# Values of minimum direct gap and mean nearest-neighbour distance in crystals that contain tantalum

For 15 crystals that contain tantalum, the table reports the minimum direct gap and mean nearest-neighbour distance as calculated with PBEsol in VASP 6.6.1.

| crystal | structure | minimum direct gap (eV) | mean nearest-neighbour distance (Å) |
|---|---|---|---|
| Sr2TaInO6 | P2_1/c | 4.3 | 2.11 |
| LiTaO3 | P2_1/c | 4.0 | 1.92 |
| Sr2LaTaO6 | R-3 | 3.9 | 2.13 |
| ScTaO4 | C2/c | 3.8 | 1.95 |
| LuYTaNbO8 | P2 | 3.8 | 1.97 |
| KTaO3 | Fd-3m | 3.7 | 2.13 |
| LuSc5Ta2O14 | C2 | 3.4 | 2.02 |
| TaNb2AsO10 | P-4 | 3.1 | 1.78 |
| LaTaO4 | I-4m2 | 3.0 | 2.03 |
| Ba2TaBiO6 | Pmm2 | 2.3 | 2.12 |
| TaVO5 | Pnma | 2.1 | 1.76 |
| TaSbO5 | Amm2 | 1.9 | 1.93 |
| TaVO5 | P-1 | 1.8 | 1.80 |
| TaNbSe5 | Pmm2 | 0.7 | 2.38 |
| Ta3VS10 | P-4 | 0.4 | 2.21 |

The mean nearest-neighbour distance ranges from 1.76 Å for TaVO5 (Pnma) to 2.38 Å for TaNbSe5. Knowing the minimum direct gap of a crystal here says little about its mean nearest-neighbour distance.